### Crystals of space group P-3m1 that contain nitrogen: density and mean nearest-neighbour distance

Listed below are 11 crystals of space group P-3m1 that contain nitrogen together with their density and mean nearest-neighbour distance, as obtained from calculations with MACE-MPA-0 in MACE 0.3.16. The column for mean atomic mass requires no calculation, since it is determined by the chemical formula.

```
crystal    mean atomic mass (u)  density (g/cm³)  mean nearest-neighbour distance (Å)
LuYN2                        73            8.581                                2.413
Zr3HfN4                      64            8.707                                2.289
Zr4Nb2CN5                    53            7.421                                2.264
Sc5InN6                      35            4.985                                2.262
Hf4Nb2CN5                    82           11.819                                2.244
TaNb2N3                      68           10.237                                2.196
NbMo3N4                      55            8.871                                2.185
Ti4Nb2CN5                    38            6.334                                2.147
TaVN2                        65           10.836                                2.138
Ti2WN3                       54            9.116                                2.123
Cr2CN                        33            5.716                                1.913
```

- Ordering the crystals by density shows that the mean atomic mass mostly follows. Those with a higher density usually have a higher mean atomic mass.
- Against this tendency, Ti2WN3 has a higher density than LuYN2 (9.116 g/cm³ and 8.581 g/cm³) but a lower mean atomic mass (54 u and 73 u).
- LuYN2 is less dense than Ti2WN3 even though its atoms are heavier. The reason is that they take up more room, with a volume per atom of 14.122 Å³ against 9.764 Å³.
- Of all crystals listed, Hf4Nb2CN5 shows the highest density (11.819 g/cm³). At the other end of the range stands Sc5InN6, with 4.985 g/cm³.